### Computed elastic constant C12, elastic constant C44, Poisson's ratio and formation energy of crystals of space group Im-3m

Calculations with PET-OMAD-S in UPET gave the elastic constant C12, elastic constant C44, Poisson's ratio and formation energy for 6 crystals of space group Im-3m, which are tabulated below.

| crystal | C12 (GPa) | C44 (GPa) | Poisson's ratio | formation energy (eV/atom) |
|---|---|---|---|---|
| Nb7Au | 134 | 55.59 | 0.359 | -0.0398 |
| Zr4Pt7Ge6 | 150 | 48.43 | 0.388 | -0.7912 |
| AgTe3 | 29 | 11.44 | 0.343 | -0.0225 |
| AgSe3 | 40 | 9.70 | 0.376 | -0.0069 |
| Cd7Pt3 | 74 | 13.37 | 0.412 | -0.1856 |
| Zn7Pt3 | 74 | 4.34 | 0.447 | -0.2484 |

- Of the crystals listed, AgSe3 had the highest formation energy (-0.0069 eV/atom) and Zr4Pt7Ge6 the lowest (-0.7912 eV/atom).
- The formation energy tended to fall as the elastic constant C12 rose.
- The comparison of Nb7Au with Zn7Pt3 ran counter to this: an elastic constant C12 of 134 GPa against 74 GPa came with a formation energy of -0.0398 eV/atom against -0.2484 eV/atom, so the formation energy of Nb7Au was higher.